The work function and density of states near the Fermi level of films that contain titanium

Calculated with PW91 in SIESTA, the work function and density of states near the Fermi level of 12 films that contain titanium are set out below. Before these calculations, the crystal structures were relaxed with PBE.

| crystal | crystal structure | film | work function (eV) | DOS within 0.2 eV of the Fermi level (states/eV per atom) |
|---|---|---|---|---|
| HfTiSi2(110) | P2_1/m | 9.0 Å | 3.094 | 0.72 |
| TiNb3O8(010) | Cmmm | 10.4 Å | 4.054 | 0.58 |
| TiSiGe(001) | C2/c | 8.7 Å | 3.625 | 0.78 |
| TiIrSi2(100) | Pmn2_1 | 7.9 Å | 4.551 | 0.58 |
| ZrTiC2(110) | P4/mmm | 15.9 Å | 3.933 | 0.16 |
| Ti2CrN3(010) | Immm | 6.3 Å | 3.239 | 0.36 |
| Ti4NbN5(001) | Immm | 7.6 Å | 2.838 | 0.59 |
| Ti3Sn(001) | Cmcm | 4.7 Å | 3.891 | 1.97 |
| Zr4TiC5(100) | C2/m | 14.2 Å | 2.949 | 0.35 |
| TiAs(11-20) | P6_3/mmc | 9.1 Å | 4.116 | 0.80 |
| TiNbB2(100) | Pmn2_1 | 9.3 Å | 3.673 | 0.54 |
| TiNbSi2(100) | Immm | 3.6 Å | 3.308 | 1.14 |

Judged from this table, density of states near the Fermi level and work function are not related in any obvious manner. At 4.551 eV, the work function of TiIrSi2(100) is the largest in the table. The work function of Ti4NbN5(001), at 2.838 eV, is the smallest. TiNb3O8(010) and Ti4NbN5(001) have nearly the same density of states near the Fermi level (0.58 states/eV per atom and 0.59 states/eV per atom) but clearly different work functions (4.054 eV and 2.838 eV).